Let's start with the table. It has 7 films that contain zinc, and the band gap, ionisation energy and electron affinity for each come from calculations with PBE+D3(BJ) in SIESTA 5.4.2. The structures weren't relaxed again. They had been relaxed with PBEsol before.

| crystal | crystal structure | film | band gap (eV) | ionisation energy (eV) | electron affinity (eV) |
|---|---|---|---|---|---|
| ZnCdHg4Se6(010) | Cm | 19.2 Å | 0.51 | 5.433 | 4.92 |
| ZnSb2O6(001) | P4_2/mnm | 18.7 Å | 0.62 | 6.841 | 6.22 |
| ZnGa2S4(101) | I-42m | 18.6 Å | 2.05 | 6.066 | 4.02 |
| MgZnO2(11-20) | R3m | 6.5 Å | 2.21 | 5.289 | 3.08 |
| MgZnSeS(11-20) | R3m | 10.0 Å | 2.59 | 5.885 | 3.30 |
| ZnTe(10-10) | wurtzite | 3.7 Å | 2.64 | 5.229 | 2.59 |
| MgZn3S4(100) | Pmn2_1 | 3.8 Å | 3.71 | 6.221 | 2.51 |

A crystal with a larger band gap here usually has a smaller electron affinity, though it isn't a strict rule. If you compare ZnSb2O6(001) with ZnCdHg4Se6(010), it goes against the trend. ZnSb2O6(001) has the larger band gap (0.62 eV against 0.51 eV), and still its electron affinity (6.22 eV) is larger than that of ZnCdHg4Se6(010) (4.92 eV). For band gap, the two ends are MgZn3S4(100) at 3.71 eV and ZnCdHg4Se6(010) at 0.51 eV.